Computed values of minimum direct gap and density across crystals of three elements

Calculations with r2SCAN+rVV10 in the unnamed code were carried out for 11 crystals of three elements. The table gives the resulting minimum direct gap and density. Unlike the other columns, the mean atomic mass is derived from the formula alone and was not calculated.

```
crystal	structure	minimum direct gap (eV)	density (g/cm³)	mean atomic mass (u)
ScBO3	R-3c	4.8	3.5	21
Mg3ZnO4	P4/mmm	4.4	4.5	25
HfSnO4	Cmmm	3.1	8.1	60
LaHO	Fddd	2.7	5.0	52
CdZnS2	R3m	1.8	4.5	60
ZnCd2S3	Imm2	1.7	4.7	64
HgGeS	P3m1	1.5	6.8	102
Sc2CCl2	P-3m1	1.4	3.2	35
Cd4HgS5	Imm2	1.1	5.4	81
Hf2TiSe6	P-3m1	0.4	6.7	98
BiSbSe3	R3m	0.4	6.7	114
```

Dividing the table into the 4 crystals that contain oxygen and the remainder gives mean minimum direct gaps of 3.8 eV and 1.2 eV, respectively. A higher mean atomic mass mostly goes together with a smaller minimum direct gap in this table. Not every pair follows the trend, however. HfSnO4 has a higher mean atomic mass than Sc2CCl2, with 60 u compared with 35 u, but its minimum direct gap of 3.1 eV is larger than the 1.4 eV of Sc2CCl2.